**Crystals of space group Pmn2_1: calculated density of states near the Fermi level, volume per atom and formation energy**

Below, 11 crystals of space group Pmn2_1 are listed together with their density of states near the Fermi level, volume per atom and formation energy, which were obtained from PBEsol calculations in CP2K.

```
crystal	DOS within 0.2 eV of the Fermi level (states/eV per atom)	volume per atom (Å³)	formation energy (eV/atom)
LaTiSi2	0.67	19.593	-0.63
HfNiGe2	0.40	16.079	-0.41
NiCuAgSn	0.45	15.436	0.06
CoPtSiGe	0.21	14.054	-0.48
NiPdSi2	0.25	13.386	-0.54
PtIrSiGe	0.14	15.274	-0.55
PtIrGe2	0.15	16.006	-0.40
Pt2SiGe	0.23	15.745	-0.59
Pd2SiGe	0.24	15.473	-0.53
NiIrSi2	0.17	13.218	-0.64
Ru2SiGe	0.69	14.141	-0.37
```

The volume per atom does not follow the density of states near the Fermi level in any clear way here. The volume per atom ranges from 13.218 Å³ for NiIrSi2 to 19.593 Å³ for LaTiSi2.

Some of these crystals exist only on paper, and calculations of this kind do not show whether all of them can be made.